Calculated mean nearest-neighbour distance and Fermi velocity of crystals of two elements

For 8 crystals of two elements, we calculated the mean nearest-neighbour distance and Fermi velocity with r2SCAN, using GPAW, and the results are collected in the table below.

| crystal | structure | mean nearest-neighbour distance (Å) | mean Fermi velocity (×10⁵ m/s) |
|---|---|---|---|
| CdCu | P4/mmm | 2.7332 | 14.382 |
| MgB | P6_3/mmc | 2.0624 | 11.170 |
| SiPb3 | P-4m2 | 2.7947 | 6.721 |
| CaHg2 | P6/mmm | 3.0297 | 6.521 |
| MoN | rock salt | 2.1630 | 5.875 |
| ZnTe | NiAs type | 2.8664 | 5.083 |
| LaTe | CsCl type | 3.4140 | 3.875 |
| Li3La | Fm-3m | 3.2630 | 2.389 |

The Fermi velocity and the mean nearest-neighbour distance largely run against each other, so a higher Fermi velocity mostly comes with a smaller mean nearest-neighbour distance. Compare SiPb3 with MoN. The Fermi velocity is higher for SiPb3 (6.721 ×10⁵ m/s against 5.875 ×10⁵ m/s), but the mean nearest-neighbour distance of SiPb3 is larger (2.7947 Å against 2.1630 Å). The Fermi velocity ranges from 2.389 ×10⁵ m/s for Li3La up to 14.382 ×10⁵ m/s for CdCu.